# Data for crystals of three elements: elastic constant C44, maximum zone-centre phonon frequency without LO shift, volume per atom and elastic constant C33

Values of elastic constant C44, maximum zone-centre phonon frequency without LO shift, volume per atom and elastic constant C33 are given for 14 crystals of three elements. They were obtained from PET-MAD-S 1.6 calculations run in UPET.

```
crystal	structure	C44 (GPa)	max. phonon at Γ, no LO shift (cm⁻¹)	volume per atom (Å³)	C33 (GPa)
Hg2NF	R3m	1.39	440.0	19.309	65
Cs3HBr2	P-6m2	4.05	524.3	43.507	28
Rb4HCl3	P4/mmm	6.04	553.2	34.750	37
K2Mg3Ga3	R3m	7.56	226.3	23.349	33
Hf4RuN5	I4/mmm	9.35	634.6	11.359	468
ZnCdTe2	R3m	16.11	175.1	31.749	80
NaLiCl2	P4/mmm	16.66	246.1	19.627	63
Li4AgCl5	I4/mmm	17.01	354.3	18.276	57
TiTaAl2	P3m1	21.24	386.6	16.804	268
Ru4SiPb3	R3	32.66	378.7	17.764	225
ThCu2Si2	P4/nmm	32.99	336.8	16.477	171
ReMoO6	P4/mmm	65.27	809.9	13.366	540
Zr2RuB	P6_3/mmc	70.56	562.2	16.579	267
TiSi2C3	P6_3mc	81.34	865.0	11.228	435
```

A larger volume per atom mostly goes with a lower elastic constant C33 in these crystals. The trend does not hold for ZnCdTe2 relative to Li4AgCl5: volume per atom 31.749 Å³ against 18.276 Å³, elastic constant C33 80 GPa against 57 GPa. The crystal with the larger volume per atom thus has the higher elastic constant C33. Crystals that contain chlorine (3 in the table) average 52 GPa in elastic constant C33, against 235 GPa for the others.